## Comparing minimum direct gaps in crystals that contain titanium

The table below collects the minimum direct gaps for 16 crystals that contain titanium, computed with PBE in FLEUR. Before any of these calculations, the crystal structures had been relaxed with LDA, which is another method. Keep in mind that the mean atomic mass is not an output of the calculations, because the formula fixes it.

| crystal | minimum direct gap (eV) | mean atomic mass (u) |
|---|---|---|
| TiSi4C5 (R3m) | 1.57 | 22.0 |
| TiSiC2 (P6_3mc) | 0.98 | 25.0 |
| TiO2 (Pbcn) | 2.78 | 26.6 |
| TiO2 (I4_1/amd) | 2.52 | 26.6 |
| ZrTi3O8 (C2/m) | 2.04 | 30.2 |
| Sr2LiLaTi4O12 (I4/mmm) | 2.01 | 35.2 |
| Zr2TiO6 (Immm) | 1.93 | 36.3 |
| TiRuO3 (R3c) | 0.32 | 39.4 |
| Sr2TiO4 (I4/mmm) | 2.21 | 41.0 |
| BaSrTi2O6 (Fm-3m) | 1.91 | 41.7 |
| ZrTiS4 (P-4m2) | 0.32 | 44.6 |
| BaTiO3 (cubic perovskite) | 1.95 | 46.6 |
| BaTiO3 (P4mm) | 2.17 | 46.6 |
| HfTiO4 (I-4m2) | 2.60 | 48.4 |
| Ba2TiO4 (I4/mmm) | 2.03 | 55.2 |
| HfTiPb2O6 (P4/mmm) | 1.65 | 73.7 |

Sorting these crystals by mean atomic mass tells us nothing clear about their minimum direct gap. Averaging the minimum direct gap over the 13 crystals that contain oxygen gives 2.01 eV. Over the others it gives 0.96 eV.

Some of these crystals exist only on paper, and calculations of this kind cannot tell whether all of them can be made.